Numerical results for point defects in crystals that contain zinc: substitution energy and distance to the site's neighbours

The table lists the calculated substitution energy and distance to the site's neighbours of 10 point defects in crystals that contain zinc. All values were obtained with SevenNet-0 in SevenNet 0.13.0.

```
crystal,crystal structure,defect,substitution energy (eV),mean distance to neighbours (Å)
La2MgZn3Al4,P-4m2,"Sn-doped, cell of 30 atoms",-0.1,2.737
ZnAg2I4,Pmn2_1,"Fe-doped, cell of 28 atoms",1.4,2.617
ZnS,R3m,"Co-doped, cell of 30 atoms",1.6,2.316
Li2ZnSnS4,I-4,"Ga-doped, cell of 32 atoms",-0.2,2.314
ZnCdO2,R3m,"F-doped, cell of 28 atoms",-1.0,2.303
Mg3ZnO4,R-3m,"H-doped, cell of 32 atoms",4.9,2.163
Cu2ZnSnS4,I-42m,"Be-doped, cell of 32 atoms",-0.7,2.150
ZnSiP2,R3m,"O-doped, cell of 28 atoms",-2.8,2.138
InGaZnO4,R3m,"Mg-doped, cell of 49 atoms",-2.5,2.016
MgZnF4,Cmmm,"Al-doped, −2% biaxial strain in the (001) plane, cell of 24 atoms",-2.7,1.858
```

Ordering the crystals by distance to the site's neighbours shows that the substitution energy is generally higher where the distance to the site's neighbours is larger. Sn-doped La2MgZn3Al4 and H-doped Mg3ZnO4 depart from this tendency. The distance to the site's neighbours of Sn-doped La2MgZn3Al4 is larger (2.737 Å against 2.163 Å), but its substitution energy is lower (-0.1 eV against 4.9 eV).

All defects carry no charge. Their energies refer to exchange of atoms with the pure elements.